The following table holds the densities of states near the Fermi level of 11 crystals of four elements. The values come from calculations in the unnamed code with LDA. The structures used here come from a prior relaxation with PBEsol. Unlike the other columns, the mean atomic mass comes directly from the formula.

| crystal | mean atomic mass (u) | DOS within 0.2 eV of the Fermi level (states/eV per atom) |
|---|---|---|
| Co2PdIrSi4 (Pm) | 66 | 0.284 |
| Co2PtIrSi4 (Pm) | 77 | 0.290 |
| Sr2RuPbO6 (P4/mmm) | 58 | 0.354 |
| AlRuBi2O6 (P4/mmm) | 64 | 0.362 |
| Co2IrRuSi4 (Pm) | 65 | 0.373 |
| Co2NiIrSi4 (Pm) | 60 | 0.403 |
| Sr2RuSnO6 (P4/mmm) | 49 | 0.425 |
| FeRuBi2O6 (P4/mmm) | 67 | 0.521 |
| SrHfTi2O6 (R32) | 46 | 0.552 |
| VRuBi2O6 (P4/mmm) | 67 | 0.659 |
| MnFeNi5Pt (Immm) | 75 | 0.860 |

The table shows no clear relation between the density of states near the Fermi level and the mean atomic mass.